The table covers 9 films that contain lead. Their band gap and electron affinity were obtained from calculations with HSE06@PBE in GPAW. The crystal structures had been relaxed beforehand with rev-vdW-DF2.

```
crystal,film,band gap (eV),electron affinity (eV)
PbCl2(001),"9 Å, Cl at the surface",4.380,3.079
GePb2Se3(110),"13 Å, Ge at the surface",1.033,4.562
PbSe(110),"13 Å, Pb at the surface",1.369,3.684
SnPb2Se3(110),"13 Å, Sn at the surface",1.284,4.013
PbSnS2(110),"12 Å, Pb at the surface",1.575,2.905
CdPb2Se3(110),"13 Å, Cd at the surface",0.695,4.732
Pb2BrCl3(001),"9 Å, Br at the surface",4.067,3.171
MgSn2PbS4(110),"12 Å, Mg at the surface",1.446,3.016
Pb2Cl3F(001),"9 Å, F at the surface",4.847,2.274
```

- Where the electron affinity is larger, the band gap is usually smaller.
- The trend does not hold for PbCl2(001) compared with PbSnS2(110). With an electron affinity of 3.079 eV against 2.905 eV, PbCl2(001) still has the larger band gap, 4.380 eV against 1.575 eV.
- Pb2BrCl3(001) and MgSn2PbS4(110) also depart from the trend. The electron affinity of Pb2BrCl3(001) is larger, 3.171 eV compared with 3.016 eV, but its band gap of 4.067 eV is larger than the 1.446 eV of MgSn2PbS4(110).
- Crystals that contain chlorine, 3 in total, average 4.431 eV in band gap. The remaining crystals average 1.234 eV.